**Lattice parameter a, minimum direct gap, width of the top valence band and density of crystals with the rock-salt structure**

Here we compare 15 crystals with the rock-salt structure. For each, the table gives the lattice parameter a, minimum direct gap, width of the top valence band and density. These were calculated with r2SCAN, using the unnamed code.

```
crystal,a (Å),minimum direct gap (eV),top valence band width (eV),density (g/cm³)
KCl,6.292,5.82,0.5,2.0
KF,5.318,6.91,0.3,2.6
MgS,5.203,4.64,2.3,2.7
LiF,3.990,10.33,1.0,2.7
KBr,6.608,5.07,0.5,2.7
CaO,4.795,4.57,1.2,3.4
MgO,4.204,5.68,1.8,3.6
SrO,5.160,3.88,1.1,5.0
AgCl,5.545,3.57,2.4,5.6
YN,4.896,0.98,2.3,5.8
LaAs,6.201,0.41,1.8,6.0
SnTe,6.370,0.13,4.0,6.3
AgBr,5.784,3.20,2.2,6.4
PbTe,6.535,1.09,2.8,8.0
PbSe,6.178,0.67,3.2,8.1
```

The range of the density runs from 2.0 g/cm³ for KCl to 8.1 g/cm³ for PbSe. The minimum direct gap and the density tend to move in opposite directions. A larger minimum direct gap mostly comes with a lower density. PbTe and LaAs do not fit the tendency. PbTe has a larger minimum direct gap (1.09 eV, against 0.41 eV for LaAs). Its density is higher all the same (8.0 g/cm³, against 6.0 g/cm³). The series KF 2.6 g/cm³, KCl 2.0 g/cm³, KBr 2.7 g/cm³ replaces one element by the next one down its group. The density shows no steady trend along it. Among the crystals that contain potassium, 3 in all, the mean density is 2.4 g/cm³. Among the remaining ones it is 5.3 g/cm³.